Below are distance to the site's neighbours, substitution energy and change in volume per atom of 17 copper-doped crystals. All values were calculated with PET-OMAD-S in UPET 0.3.1.

```
crystal	crystal structure	defect	mean distance to neighbours (Å)	substitution energy (eV)	change in volume (%)
Zn3CdSe4	P-43m	Cu-doped, cell of 32 atoms	2.381	1.068	-2.3
Rh	fcc	Cu-doped, cell of 27 atoms	2.666	0.342	-0.5
Pt4Si3Ge	Pm	Cu-doped, cell of 32 atoms	2.640	0.730	-0.6
Al4Ni2AgRu	P4/mmm	Cu-doped, cell of 32 atoms	2.523	-0.629	-1.4
ZnCdTe2	P3m1	Cu-doped, cell of 36 atoms	2.549	0.881	-2.0
TiPd2WSi4	P4/mmm	Cu-doped, cell of 32 atoms	2.786	0.984	-0.5
CoNi2Si6	Immm	Cu-doped, cell of 36 atoms	2.443	0.466	-0.2
ZnCdSe2	R3m	Cu-doped, cell of 28 atoms	2.414	1.404	-1.0
PtIrMo6	Pm-3	Cu-doped, cell of 32 atoms	2.722	0.915	-0.7
Co2Ni2Si7Ge	Fmm2	Cu-doped, cell of 24 atoms	2.431	0.915	0.1
LiHg3	P6_3/mmc	Cu-doped, +1.2% biaxial strain in the (0001) plane, cell of 24 atoms	3.034	1.704	-1.4
Mg3Au	P6_3/mmc	Cu-doped, cell of 32 atoms	2.885	1.517	-0.5
Hg2TeSe	R3m	Cu-doped, cell of 28 atoms	2.483	0.278	-2.8
Li11Mg	P-6m2	Cu-doped, cell of 48 atoms	2.916	0.437	-2.7
ZrAu2	I4/mmm	Cu-doped, cell of 27 atoms	2.848	0.769	-0.8
Nb3Au	Pm-3n	Cu-doped, cell of 32 atoms	2.842	0.970	-0.8
HfIr3	Cu3Au type	Cu-doped, cell of 32 atoms	2.767	0.577	-0.3
```

The substitution energy does not follow the distance to the site's neighbours in any clear way here. The largest distance to the site's neighbours belongs to Cu-doped LiHg3 (3.034 Å), the smallest to Cu-doped Zn3CdSe4 (2.381 Å). With almost equal distance to the site's neighbours (2.523 Å and 2.549 Å), Cu-doped Al4Ni2AgRu and Cu-doped ZnCdTe2 still differ in substitution energy, at −0.629 eV and 0.881 eV. Averaged over the 3 crystals that contain selenium, the distance to the site's neighbours is 2.426 Å. The remaining crystals average 2.718 Å.